**Table of calculated maximum gap near the Fermi level and distance to the site's neighbours for zinc-doped crystals**

Calculations with r2SCAN in the unnamed code were carried out for 12 zinc-doped crystals. The table gives the resulting maximum gap near the Fermi level and distance to the site's neighbours.

| crystal | crystal structure | defect | max. gap near the Fermi level (eV) | mean distance to neighbours (Å) |
|---|---|---|---|---|
| LiNbO3 | R3c | Zn-doped, cell of 40 atoms | 3.5 | 2.1464 |
| MgF2 | P4_2/mnm | Zn-doped, cell of 24 atoms | 6.8 | 2.0270 |
| SiO2 | I-42d | Zn-doped, cell of 24 atoms | 5.3 | 1.8726 |
| Ag2HgSiTe2Se2 | C2 | Zn-doped, cell of 32 atoms | 0.5 | 2.6446 |
| Cu2HgSiTe4 | I-42m | Zn-doped, cell of 40 atoms | 0.4 | 2.6899 |
| Ga3InP4 | Amm2 | Zn-doped, cell of 32 atoms | 1.5 | 2.3395 |
| GaIn3P4 | Cm | Zn-doped, cell of 32 atoms | 1.2 | 2.3729 |
| AlAgTe2 | I-42d | Zn-doped, cell of 32 atoms | 1.5 | 2.7126 |
| In4CuAg3Te8 | P-4 | Zn-doped, cell of 32 atoms | 0.6 | 2.6614 |
| Ga2AgAsSe2 | I-4m2 | Zn-doped, cell of 30 atoms | 0.4 | 2.4500 |
| Li2ScInO4 | I-4m2 | Zn-doped, cell of 32 atoms | 2.9 | 2.1240 |
| GaInSe2 | – | Zn-doped, sheet, cell of 32 atoms | 1.6 | 2.4936 |

A larger maximum gap near the Fermi level mostly goes together with a smaller distance to the site's neighbours in this table. The tendency does not hold for Zn-doped AlAgTe2 and Zn-doped Ga2AgAsSe2: with 1.5 eV the maximum gap near the Fermi level of Zn-doped AlAgTe2 is larger than the 0.4 eV of Zn-doped Ga2AgAsSe2, while the distance to the site's neighbours of Zn-doped AlAgTe2, 2.7126 Å, is larger than that of Zn-doped Ga2AgAsSe2, 2.4500 Å.